### Calculated density and shear modulus for crystals of space group C2/m

The values of density and shear modulus shown here for 6 crystals of space group C2/m come from PET-OMat-S calculations carried out in UPET.

```
crystal	density (g/cm³)	shear modulus (GPa)
LiFeS2	3.68	33
Na2CdSnSe4	4.91	19
Ta2MnSnO8	6.08	34
Ga2Pd3Sb2	8.21	25
Co3Ru	9.92	99
Hf4CN3	13.40	151
```

- In this set, Na2CdSnSe4 has the lowest shear modulus, at 19 GPa, and Hf4CN3 the highest shear modulus, at 151 GPa.
- There is a general tendency here: where the density is higher, the shear modulus is usually higher as well.
- Comparing Na2CdSnSe4 and LiFeS2 shows an exception. The density is higher for Na2CdSnSe4 (4.91 g/cm³) than for LiFeS2 (3.68 g/cm³). The shear modulus, however, is lower for Na2CdSnSe4 (19 GPa) than for LiFeS2 (33 GPa).